Computed values for crystals of space group R-3: volume per atom, density, minimum optical phonon frequency and maximum zone-centre phonon frequency without LO shift

The table lists the volume per atom, density, minimum optical phonon frequency and maximum zone-centre phonon frequency without LO shift of 9 crystals of space group R-3. The values were calculated with PET-OMat-S+D3(BJ) in UPET 0.3.1.

| crystal | volume per atom (Å³) | density (g/cm³) | min. optical phonon at Γ (cm⁻¹) | max. phonon at Γ, no LO shift (cm⁻¹) |
|---|---|---|---|---|
| LuScB2S6 | 19.57 | 3.682 | 40 | 832.52 |
| ScCl3 | 25.76 | 2.438 | 79 | 349.48 |
| KBaI3 | 50.70 | 3.650 | 23 | 113.42 |
| Al6TeO12 | 9.19 | 4.581 | 228 | 791.56 |
| LaScB2S6 | 21.50 | 3.073 | -61 | 827.63 |
| YScB2S6 | 20.08 | 2.876 | 52 | 832.32 |
| Na2SnTeO6 | 11.80 | 5.465 | 66 | 772.93 |
| Li8ZrO6 | 8.65 | 3.105 | 197 | 695.86 |
| Na2MoSnO6 | 11.79 | 5.023 | 74 | 843.47 |

Crystals with a larger volume per atom mostly have a lower minimum optical phonon frequency. ScCl3 goes against this tendency when set beside LuScB2S6. Its volume per atom is larger (25.76 Å³ against 19.57 Å³). Its minimum optical phonon frequency is higher (79 cm⁻¹ against 40 cm⁻¹). The volume per atom ranges from 8.65 Å³ for Li8ZrO6 to 50.70 Å³ for KBaI3. The table lists imaginary phonon frequencies as negative numbers. A structure with such a frequency is not stable in the form shown.